Crystals of four elements with their computed volume per atom and density

Listed are 11 crystals of four elements together with their volume per atom and density. The numbers come from calculations with PET-MAD-S 1.6+D3(BJ), run in UPET. Keep in mind that the mean atomic mass is simply worked out from the formula and is not an output of the calculations.

\begin{tabular}{lrrr}
\hline
crystal & mean atomic mass (u) & volume per atom (Å³) & density (g/cm³) \\
\hline
Bi3SbTe3Se3 (Pm) & 137 & 31.274 & 7.266 \\
Sb4Te3Se2S (Cm) & 106 & 29.552 & 5.955 \\
ZnCdSeS (P3m1) & 72 & 23.549 & 5.092 \\
Cs2AgSbCl6 (P4/mmm) & 71 & 30.374 & 3.871 \\
WMo3Se2S6 (Imm2) & 68 & 18.540 & 6.135 \\
Ba4Zr3TiO12 (Im-3m) & 53 & 14.179 & 6.223 \\
Sr2MgWO6 (I4/m) & 48 & 12.229 & 6.510 \\
YSc2InN4 (Cmme) & 44 & 12.390 & 5.858 \\
Na4ZnCdS4 (I222) & 40 & 21.680 & 3.048 \\
Al2GaInN4 (Cm) & 37 & 11.749 & 5.203 \\
NaLiSb2F12 (R-3m) & 31 & 16.117 & 3.229 \\
\hline
\end{tabular}

The volume per atom spans a range from 11.749 Å³ for Al2GaInN4 up to 31.274 Å³ for Bi3SbTe3Se3, which mark the smallest and largest values in the set. Crystals with a larger volume per atom tend to have a higher mean atomic mass as well, though the trend has exceptions. A case that breaks the pattern is Na4ZnCdS4. Its volume per atom of 21.680 Å³ is larger than the 14.179 Å³ of Ba4Zr3TiO12, and yet its mean atomic mass, at 40 u, is lower than the 53 u of Ba4Zr3TiO12. If you separate out the 4 crystals that contain antimony, their mean volume per atom comes to 26.829 Å³. The remaining crystals have a mean of 16.331 Å³.